Surface energy and mean nearest-neighbour distance of films with (010) faces

Here we have 13 films with (010) faces, and for each one the table lists the surface energy and mean nearest-neighbour distance, which we calculated with PBEsol in the unnamed plane-wave code.

```
crystal          crystal structure    film  surface energy (J/m²)  mean nearest-neighbour distance (Å)
Ta2NbWMo2(010)                Cmm2   9.2 Å                   2.83                                 2.71
InS(010)                      Pnnm   5.3 Å                   0.61                                 2.64
LaPt2SiGe(010)                Pmm2   6.5 Å                   1.31                                 2.57
Nb2AsP(010)                     Pc  14.3 Å                   2.18                                 2.51
GaIn3P4(010)                    Cm  10.2 Å                   0.70                                 2.44
ZnCd2Hg2S5(010)                 Cm   8.1 Å                   0.34                                 2.40
VCrAs2(010)                 Pmc2_1  12.3 Å                   2.45                                 2.36
RuPSe(010)                  P2_1/c  11.8 Å                   1.40                                 2.33
PbO2(010)                     Pbcn   8.9 Å                   0.98                                 2.12
ScInN2(010)                   C2/m   6.5 Å                   2.11                                 2.12
CoNiB(010)                    Ima2   9.8 Å                   3.26                                 2.01
ZrGeO4(010)                   Cmmm   6.7 Å                   0.90                                 1.91
ScAlN2(010)                 Pna2_1  10.3 Å                   1.86                                 1.90
```

Among these crystals, Ta2NbWMo2(010) has the largest mean nearest-neighbour distance, 2.71 Å, while ScAlN2(010) has the smallest, 1.90 Å. Knowing the surface energy of a crystal in this table doesn't really tell you much about its mean nearest-neighbour distance.